## Calculated bulk modulus, elastic constant C11 and Young's modulus of crystals of two elements

Below you will find 10 crystals of two elements, together with their bulk modulus, elastic constant C11 and Young's modulus. These numbers were calculated using GPAW 26.7.0 and SCAN.

```json
[
  {"crystal": "SnC (zinc blende)", "bulk modulus (GPa)": 137, "C11 (GPa)": 218, "Young's modulus (GPa)": 228.4},
  {"crystal": "GeS (rock salt)", "bulk modulus (GPa)": 71, "C11 (GPa)": 191, "Young's modulus (GPa)": 127.8},
  {"crystal": "GeSe (rock salt)", "bulk modulus (GPa)": 65, "C11 (GPa)": 179, "Young's modulus (GPa)": 113.7},
  {"crystal": "GaP (wurtzite)", "bulk modulus (GPa)": 92, "C11 (GPa)": 172, "Young's modulus (GPa)": 138.2},
  {"crystal": "AlP (wurtzite)", "bulk modulus (GPa)": 91, "C11 (GPa)": 166, "Young's modulus (GPa)": 128.2},
  {"crystal": "SnS (rock salt)", "bulk modulus (GPa)": 59, "C11 (GPa)": 144, "Young's modulus (GPa)": 85.3},
  {"crystal": "PbS (rock salt)", "bulk modulus (GPa)": 59, "C11 (GPa)": 141, "Young's modulus (GPa)": 82.9},
  {"crystal": "InP (wurtzite)", "bulk modulus (GPa)": 69, "C11 (GPa)": 120, "Young's modulus (GPa)": 90.1},
  {"crystal": "ZnSe (zinc blende)", "bulk modulus (GPa)": 67, "C11 (GPa)": 93, "Young's modulus (GPa)": 80.8},
  {"crystal": "LiH (rock salt)", "bulk modulus (GPa)": 36, "C11 (GPa)": 83, "Young's modulus (GPa)": 92.8}
]
```

In most cases, a crystal whose bulk modulus is higher also has a higher Young's modulus. Not every pair follows this. The Young's modulus of ZnSe (80.8 GPa) is lower than that of LiH (92.8 GPa), even though ZnSe has a higher bulk modulus, 67 GPa against 36 GPa. Comparing InP with GeSe gives another counter-example. Of the two, InP has the higher bulk modulus, 69 GPa rather than 65 GPa, and yet the Young's modulus of InP, 90.1 GPa, is lower than the 113.7 GPa found for GeSe.